Results for point defects in crystals that contain germanium: maximum gap near the Fermi level, change in volume per atom and distance to the site's neighbours

Listed are 6 point defects in crystals that contain germanium with their maximum gap near the Fermi level, change in volume per atom and distance to the site's neighbours, as calculated in the unnamed code with r2SCAN.

```
crystal,crystal structure,defect,max. gap near the Fermi level (eV),change in volume (%),mean distance to neighbours (Å)
CdAg2GeTe4,I-42m,"Ga-doped, cell of 32 atoms",0.21,-0.40,2.6336
Na2Ge3P3,C2/m,"Mg-doped, cell of 32 atoms",1.01,-1.02,3.3008
ZnGeP2,I-42d,"Cd-doped, cell of 40 atoms",1.45,1.25,2.5112
ZnGeN2,Pna2_1,"V-doped, cell of 32 atoms",1.70,0.34,1.8817
MgGeP2,Pna2_1,"Si-doped, cell of 32 atoms",1.71,-0.68,2.2590
GeO2,P3_121,4.17% Se,2.52,4.94,2.2713
```

Of the crystals listed, GeO2 with 4.17% Se had the largest maximum gap near the Fermi level, 2.52 eV, and Ga-doped CdAg2GeTe4 the smallest maximum gap near the Fermi level, 0.21 eV. Where the maximum gap near the Fermi level was larger, the distance to the site's neighbours was mostly smaller. The comparison of GeO2 with 4.17% Se with V-doped ZnGeN2 ran the other way. With 2.52 eV against 1.70 eV, GeO2 with 4.17% Se had the larger maximum gap near the Fermi level, yet its distance to the site's neighbours of 2.2713 Å was larger than the 1.8817 Å of V-doped ZnGeN2.